I computed the effective hole mass and band gap for 14 crystals that contain aluminium with LDA, using Quantum ESPRESSO 7.5, and collect the results in the following table. The structures used here had already been relaxed with PBEsol.

```
crystal	hole mass (mₑ)	band gap (eV)
AlGaIn2O6 (P-6m2)	1.84	1.8
Li3AlGa2O6 (C2/m)	1.59	4.5
ScAl2InO6 (P-3m1)	1.56	2.9
Li3Al2GaO6 (C2/m)	1.33	5.2
ScAlO3 (R3m)	0.88	4.0
Al2GaB3N6 (P31m)	0.85	3.9
GaAl3N4 (P-43m)	0.63	3.3
YAlN2 (R-3m)	0.46	0.6
Sc2AlN3 (R3)	0.46	1.3
Al4AsP3 (I-42m)	0.31	1.3
Al2AsP (R3m)	0.27	1.3
AlGa2In3N6 (P31m)	0.26	0.6
AlGa2P3 (Imm2)	0.24	1.5
Al6SbAs4P (Cm)	0.23	1.1
```

The effective hole mass ranges from 0.23 mₑ for Al6SbAs4P up to 1.84 mₑ for AlGaIn2O6. Crystals with a larger effective hole mass mostly have a larger band gap as well. I note an exception in YAlN2 and AlGa2P3: YAlN2 has the larger effective hole mass (0.46 mₑ, against 0.24 mₑ for AlGa2P3), while its band gap of 0.6 eV is smaller than the 1.5 eV of AlGa2P3.